For 6 point defects in crystals that contain chromium, the maximum atomic spin moment and gap between filled and empty levels given below were calculated with r2SCAN+rVV10 using VASP.

| crystal | crystal structure | defect | max. spin moment of an atom (μB) | gap between filled and empty levels (eV) |
|---|---|---|---|---|
| CrSBr | Pmmn | S vacancy, cell of 35 atoms | 3.429 | 0.0 |
| CrBr3 | R-3 | Br interstitial, cell of 33 atoms | 3.046 | 1.1 |
| CrPS4 | C2/m | P-on-Cr antisite, cell of 36 atoms | 2.997 | 1.0 |
| CrCl3 | R-3 | Pt-doped, cell of 32 atoms | 2.961 | 0.0 |
| CrClO | Pmmn | O interstitial, cell of 25 atoms | 2.919 | 1.5 |
| CrO3 | Ama2 | 4.17% N | 0.631 | 1.6 |

Crystals with a larger maximum atomic spin moment mostly have a smaller gap between filled and empty levels. The Br interstitial in CrBr3 and Pt-doped CrCl3 go against this tendency: the Br interstitial in CrBr3 has the larger maximum atomic spin moment (3.046 μB against 2.961 μB), yet its gap between filled and empty levels, 1.1 eV, is larger than that of Pt-doped CrCl3, 0.0 eV. The maximum atomic spin moment is 2.961 μB for Pt-doped CrCl3 and 2.919 μB for the O interstitial in CrClO, nearly the same. The gap between filled and empty levels, however, is 0.0 eV for Pt-doped CrCl3 and 1.5 eV for the O interstitial in CrClO.